The table lists transverse speed of sound and mean nearest-neighbour distance for 8 crystals of space group Pmm2, calculated with r2SCAN in the unnamed plane-wave code. The calculations do not produce the mean atomic mass. The formula determines it.

```
crystal     mean atomic mass (u)  transverse speed of sound (km/s)  mean nearest-neighbour distance (Å)
AlGa3Bi3As                 117.3                             2.074                                2.655
AlTlAsP                     84.3                             2.475                                2.472
AgIrW2                     166.9                             2.608                                2.758
Ca2In2O5                    43.3                             2.706                                2.078
TaMoC2                      75.2                             3.976                                2.215
TaW2MoC4                    86.6                             4.201                                2.188
TiAl3                       32.2                             4.546                                2.777
Si7C                        26.1                             5.628                                2.138
```

The transverse speed of sound is highest for Si7C, at 5.628 km/s, and lowest for AlGa3Bi3As, at 2.074 km/s. A higher transverse speed of sound mostly comes with a lower mean atomic mass. Compare TaW2MoC4 with Ca2In2O5: the transverse speed of sound of TaW2MoC4 is higher at 4.201 km/s (against 2.706 km/s), but its mean atomic mass of 86.6 u is higher than the 43.3 u of Ca2In2O5.